Table of formation energy and volume per atom for crystals of two elements

For 7 crystals of two elements, the formation energy and volume per atom were calculated with MACE-MPA-0 using MACE, and the results are given below.

| crystal | structure | formation energy (eV/atom) | volume per atom (Å³) |
|---|---|---|---|
| PdSb | P6_3/mmc | -0.2086 | 24.94 |
| LaO | rock salt | -3.0099 | 16.58 |
| PtGe | Pnma | -0.4877 | 16.77 |
| RbBr | zinc blende | -1.7746 | 58.49 |
| GaRu2 | P6/mmm | 0.1676 | 14.53 |
| InSe | I4/mcm | -0.4559 | 29.30 |
| ZrIr2 | cubic Laves | -0.6842 | 17.05 |

Of all entries, GaRu2 has the highest formation energy (0.1676 eV/atom) and LaO the lowest (-3.0099 eV/atom). Here the formation energy shows no consistent relation to the volume per atom. LaO and PtGe show that a similar volume per atom need not mean a similar formation energy. The volumes per atom are 16.58 Å³ and 16.77 Å³, the formation energies -3.0099 eV/atom and -0.4877 eV/atom.